## Table of calculated minimum direct gaps for crystals of two elements

For 7 crystals of two elements, the minimum direct gaps were calculated with GLLB-SC using GPAW. The results are collected in the following table. Prior to these calculations, all structures were relaxed with PBE+D3(BJ). The column for mean atomic mass is computed from the formula of each crystal and is independent of the method used.

| crystal | structure | minimum direct gap (eV) | mean atomic mass (u) |
|---|---|---|---|
| MgCl2 | fluorite | 6.90 | 31.74 |
| MoSe2 | R3m | 1.86 | 84.63 |
| MgCl2 | Cmcm | 7.71 | 31.74 |
| GeSe2 | Ibam | 1.73 | 76.86 |
| SiSe2 | Ibam | 3.23 | 62.01 |
| As2S3 | P2_1/c | 2.80 | 49.20 |
| SnSe2 | Ibam | 2.31 | 92.22 |

At the two ends of the range in minimum direct gap are GeSe2, with 1.73 eV, and MgCl2 (Cmcm), with 7.71 eV. In general, the minimum direct gap is smaller where the mean atomic mass is higher, with some exceptions. Not every pair follows the trend, however. SnSe2 has a higher mean atomic mass than GeSe2, with 92.22 u compared with 76.86 u, but its minimum direct gap of 2.31 eV is larger than the 1.73 eV of GeSe2. Averaged over the 4 crystals that contain selenium, the minimum direct gap is 2.28 eV. For the others, the average is 5.80 eV.